### Density of states near the Fermi level and net spin moment per atom of crystals of four elements

Using FLEUR MaX-R8.1, the density of states near the Fermi level and net spin moment per atom of the 9 crystals of four elements collected in this table were computed with LDA (VWN). Before these calculations, the structures had been relaxed with PBEsol.

| crystal | structure | DOS within 0.2 eV of the Fermi level (states/eV per atom) | net moment per atom (μB) |
|---|---|---|---|
| SmGd2AlN | P4/mmm | 2.6 | 4.018 |
| MnNi2Pd2Pt3 | Cmmm | 1.4 | 0.608 |
| MnFeCo2Ni4 | P-4m2 | 1.1 | 1.272 |
| Fe3CoNiPt | P4mm | 1.0 | 1.742 |
| ZnCo3NiCu3 | P-6m2 | 0.9 | 0.596 |
| TiFe2BiO6 | R3 | 0.8 | 0.016 |
| NbFePb2O6 | P4/mmm | 0.3 | 0.319 |
| ZrTiCr2N4 | P2/m | 0.3 | 0.503 |
| HfTiCr2N4 | P2/m | 0.3 | 0.506 |

Moving to entries with a higher density of states near the Fermi level, one usually finds that the net spin moment per atom is larger as well. An exception is MnNi2Pd2Pt3: its density of states near the Fermi level (1.4 states/eV per atom) is higher than that of Fe3CoNiPt (1.0 states/eV per atom), yet its net spin moment per atom, 0.608 μB, is smaller than that of Fe3CoNiPt (1.742 μB). On average, crystals that contain titanium (3 of them) show a density of states near the Fermi level of 0.5 states/eV per atom, and the others one of 1.2 states/eV per atom.

These calculations do not establish that all of the crystals can be made, and some of them exist only on paper.